## Calculated bulk modulus, Young's modulus and maximum zone-centre phonon frequency without LO shift of crystals that contain silicon

This page gathers bulk modulus, Young's modulus and maximum zone-centre phonon frequency without LO shift for 10 crystals that contain silicon. None of these numbers are measured. They come from SevenNet-0 calculations run in SevenNet. We list the mean atomic mass for reference. It is obtained from the formula alone. Whether all of these crystals can be made is not something these calculations answer. Some of them exist only on paper so far.

```
crystal     structure  bulk modulus (GPa)  Young's modulus (GPa)  max. phonon at Γ, no LO shift (cm⁻¹)  mean atomic mass (u)
HfVCo2Si2      Pmc2_1                 208                  159.2                                   424                 67.24
VCo2NiSi2      Pmc2_1                 189                  142.7                                   441                 47.28
Hf3Si3N8           C2                 173                  184.5                                   905                 52.27
NiRuSi2        Pmn2_1                 165                  144.3                                   367                 53.98
Ni2PtRuSi4         Pm                 164                  125.8                                   363                 65.73
Ti2Pt2SiGe     Pmn2_1                 156                   58.9                                   367                 97.77
Zn2SiO4          Pbam                 153                  143.3                                   770                 31.83
HfNiSi2        Pmn2_1                 153                  118.5                                   380                 73.34
La2FeMoSi2      P-4m2                  67                   65.2                                   366                 80.96
Si3Ge5Sn2        Imm2                  54                   45.2                                   337                 68.48
```

If you compare pairs of crystals, the one with the higher bulk modulus mostly also has the higher Young's modulus. The tendency does not hold for VCo2NiSi2 and NiRuSi2. The bulk modulus of VCo2NiSi2 is 189 GPa and that of NiRuSi2 is 165 GPa, but the Young's modulus of VCo2NiSi2 (142.7 GPa) is lower than that of NiRuSi2 (144.3 GPa).

A further counterexample: Ni2PtRuSi4 has a higher bulk modulus than Zn2SiO4 (164 GPa and 153 GPa), yet the Young's modulus of Ni2PtRuSi4 is lower, at 125.8 GPa against 143.3 GPa for Zn2SiO4. Crystals that contain hafnium (3 of them) have a mean bulk modulus of 178 GPa, whereas the other crystals average 135 GPa.